**Crystals of space group P6_3/mmc that contain rhenium: volume per atom and density**

Here you will find calculated values of the volume per atom and density for 6 crystals of space group P6_3/mmc that contain rhenium. The calculations were done with PBE in the unnamed plane-wave code.

| crystal | volume per atom (Å³) | density (g/cm³) |
|---|---|---|
| Mg3Re | 18.0 | 6.0 |
| Ba2Re | 35.5 | 7.2 |
| ZrRe3 | 16.6 | 16.3 |
| LiRe3 | 14.0 | 16.8 |
| AuRe2 | 15.8 | 19.9 |
| Re | 15.0 | 20.7 |

Of all crystals in the table, Ba2Re has the largest volume per atom (35.5 Å³) and LiRe3 the smallest (14.0 Å³). Crystals with a larger volume per atom mostly have a lower density, though not in every case. Ba2Re and Mg3Re go against this tendency. The volume per atom of Ba2Re (35.5 Å³) is larger than that of Mg3Re (18.0 Å³), yet its density (7.2 g/cm³) is higher than the density of Mg3Re (6.0 g/cm³). The heavier atoms of Ba2Re account for its higher density. At 153.6 u on average against 64.8 u for Mg3Re, they outweigh the effect of the larger volume per atom in Ba2Re.